The gap between filled and empty levels and defect formation energy in this table were calculated for 8 nitrogen interstitials with PBE. The calculations were run in GPAW.

| crystal | crystal structure | defect | gap between filled and empty levels (eV) | defect formation energy (eV) |
|---|---|---|---|---|
| AlN | zinc blende | N interstitial, cell of 55 atoms | 0.85 | 7.8 |
| Si5GeN8 | Pm | N interstitial, cell of 43 atoms | 0.87 | 5.4 |
| ZrO2 | P4_2/mnm | N interstitial, cell of 25 atoms | 1.21 | 4.4 |
| Co3O4 | Fd-3m | N interstitial, cell of 29 atoms | 0.00 | 3.8 |
| Ge2SiN4 | Cc | N interstitial, cell of 29 atoms | 0.26 | 3.7 |
| ScAlInN3 | P3m1 | N interstitial, cell of 25 atoms | 0.00 | 3.5 |
| Y2Sc3InN6 | Cm | N interstitial, cell of 25 atoms | 0.00 | 2.7 |
| SrGe2 | CdI2 type | N interstitial, cell of 28 atoms | 0.00 | 0.8 |

The defect formation energy and the gap between filled and empty levels tend to rise together: a higher defect formation energy usually comes with a larger gap between filled and empty levels. Not every pair follows the pattern. For the N interstitial in AlN and the N interstitial in ZrO2, the defect formation energies are 7.8 eV and 4.4 eV, so the N interstitial in AlN has the higher defect formation energy, yet the gaps between filled and empty levels are 0.85 eV and 1.21 eV, and the gap between filled and empty levels of the N interstitial in AlN is the smaller one.